# Calculated elastic constant C11, mean nearest-neighbour distance and elastic constant C33 of crystals that contain tin

The following table contains calculated elastic constant C11, mean nearest-neighbour distance and elastic constant C33 for 7 crystals that contain tin. The calculations used SevenNet-0 as implemented in SevenNet 0.13.0.

```
crystal    structure  C11 (GPa)  mean nearest-neighbour distance (Å)  C33 (GPa)
Al2SnPbO6         R3     278.42                               1.9859     233.82
Mn2FeSnC      P4/mmm     287.65                               2.1043     345.47
FeSnBi2O6         R3     152.95                               2.1388      96.84
RbKSn2O3        R-3m      63.98                               2.3629      27.09
Si3Ge5Sn2       P3m1      78.13                               2.4938      99.73
ZrNiSn         P-62m     159.14                               2.6985     139.64
Ge5SnPb4       I-4m2      53.79                               2.7690      54.13
```

In general, the elastic constant C11 is lower where the mean nearest-neighbour distance is larger. Contrary to this tendency, the elastic constant C11 of ZrNiSn (159.14 GPa) is higher than that of RbKSn2O3 (63.98 GPa), even though the mean nearest-neighbour distance of ZrNiSn (2.6985 Å) is larger than that of RbKSn2O3 (2.3629 Å). The mean nearest-neighbour distance is largest for Ge5SnPb4, at 2.7690 Å, and smallest for Al2SnPbO6, at 1.9859 Å.